## Data brief: band gap and effective electron mass of crystals of space group C2

The table lists the band gap and effective electron mass of 14 crystals of space group C2, calculated with GLLB-SC in GPAW. The geometries used were relaxed with PBEsol in advance. Mean atomic masses are taken from the formulae, not from the calculations.

\begin{tabular}{lrrr}
\hline
crystal & mean atomic mass (u) & band gap (eV) & electron mass (mₑ) \\
\hline
Si3GeO8 & 24 & 8.302 & 0.68 \\
SiGeO4 & 27 & 7.636 & 0.65 \\
LiScAs2O7 & 29 & 6.530 & 0.66 \\
Si2SnO6 & 30 & 6.426 & 0.65 \\
Hf3Si3N8 & 52 & 3.576 & 0.69 \\
SiGeSn2Se4S4 & 65 & 2.992 & 0.35 \\
GeSnSe2S2 & 69 & 2.943 & 0.32 \\
Sc2Cu2SeS3 & 49 & 2.655 & 1.00 \\
ZrSnSe2S2 & 72 & 2.039 & 0.64 \\
Cd4P6ICl & 66 & 2.017 & 0.34 \\
BiSbS3 & 85 & 1.685 & 0.36 \\
Zn2Sn2AsP3 & 67 & 1.285 & 0.08 \\
BiSbSe3 & 114 & 1.001 & 0.25 \\
BiSbTe3 & 143 & 0.346 & 0.52 \\
\hline
\end{tabular}

Where the band gap is larger, the mean atomic mass is mostly lower. SiGeSn2Se4S4 and Sc2Cu2SeS3 run against this: SiGeSn2Se4S4 has the larger band gap (2.992 eV against 2.655 eV), yet its mean atomic mass is higher, 65 u against 49 u. A further exception is GeSnSe2S2 against Cd4P6ICl. GeSnSe2S2 has the larger band gap (2.943 eV against 2.017 eV), yet its mean atomic mass, at 69 u, is higher than the 66 u of Cd4P6ICl. Moving one element down its group gives BiSbS3 1.685 eV, BiSbSe3 1.001 eV, BiSbTe3 0.346 eV, and the band gap decreases at each step.